Elemental crystals: elastic constant C12, elastic constant C11 and Young's modulus

The table below lists the elastic constant C12, elastic constant C11 and Young's modulus of 8 elemental crystals, calculated with MS2 in VASP 6.6.1.

```
crystal	structure	C12 (GPa)	C11 (GPa)	Young's modulus (GPa)
Te	P3_121	5	36.1	45.85
Au	fcc	171	198.1	70.57
Pd	fcc	187	231.4	118.56
W	bcc	215	555.2	415.73
Cu	fcc	173	238.8	189.95
V	bcc	176	296.9	85.02
Mo	bcc	168	497.1	344.37
Nb	bcc	148	252.8	64.99
```

The crystals W and Te mark the two ends of the range in elastic constant C11, with 555.2 GPa and 36.1 GPa, respectively. Crystals with a higher Young's modulus tend to have a higher elastic constant C11 as well, although the relation is not strict. A counterexample is provided by Pd and Nb. The former has the higher Young's modulus, 118.56 GPa as opposed to 64.99 GPa, but the lower elastic constant C11, 231.4 GPa as opposed to 252.8 GPa.